**Table of Debye temperature and formation energy for crystals that contain tantalum**

The table lists 9 crystals that contain tantalum with their Debye temperature and formation energy. All values were calculated with PET-OMat-S in UPET.

| crystal | elastic Debye temperature (K) | formation energy (eV/atom) |
|---|---|---|
| TiTa4N5 (P-6m2) | 598 | -1.28 |
| Hf2TaW2C5 (C2/m) | 516 | -0.49 |
| ZrHfTaN3 (P3m1) | 462 | -1.53 |
| TaNb2W5C6 (Pm) | 448 | -0.18 |
| TaNbP8 (P4/mmm) | 444 | -0.21 |
| TaNi3 (I4/mmm) | 396 | -0.35 |
| TiTaSiGe (Cm) | 342 | -0.34 |
| TaSiSn (P3_212) | 340 | -0.02 |
| TaNb2W3 (P1) | 276 | -0.05 |

TaSiSn has the highest formation energy, with -0.02 eV/atom. ZrHfTaN3 has the lowest, with -1.53 eV/atom. As a rule, a higher Debye temperature comes with a lower formation energy. The trend is clear but not strict.

Against the trend, the formation energy of TaNb2W5C6 is higher than that of TaNi3, at -0.18 eV/atom against -0.35 eV/atom. This holds although the Debye temperature of TaNb2W5C6 is higher, at 448 K against 396 K. Among the crystals, 3 contain niobium. Their mean formation energy is -0.15 eV/atom, against -0.67 eV/atom for the rest.